### Computed density of states near the Fermi level and substitution energy in point defects in crystals that contain silicon

Each of the 7 point defects in crystals that contain silicon below was calculated with r2SCAN in the unnamed plane-wave code, and the table gives the resulting density of states near the Fermi level and substitution energy.

| crystal | crystal structure | defect | DOS within 0.4 eV of the Fermi level (states/eV per atom) | substitution energy (eV) |
|---|---|---|---|---|
| CoSi2 | fluorite | Zn-doped, cell of 24 atoms | 0.2 | 2.1 |
| Ta2Si | I4/mcm | Mo-doped, cell of 24 atoms | 0.6 | 0.5 |
| Pd2Si | P-62m | Li-doped, cell of 27 atoms | 0.2 | 0.4 |
| BaPdSiGe2 | I4mm | In-doped, cell of 25 atoms | 0.3 | 0.2 |
| Fe5SiB2 | I4/mcm | Co-doped, cell of 32 atoms | 0.5 | 0.1 |
| Si2GeC | P3m1 | As-doped, cell of 36 atoms | 0.2 | 0.0 |
| Zr2TaSiC4 | P3m1 | Ga-doped, cell of 32 atoms | 0.3 | 0.0 |

There is no clear connection here between the density of states near the Fermi level and the substitution energy. All defects here are neutral. Their energies refer to atoms exchanged with the pure elements.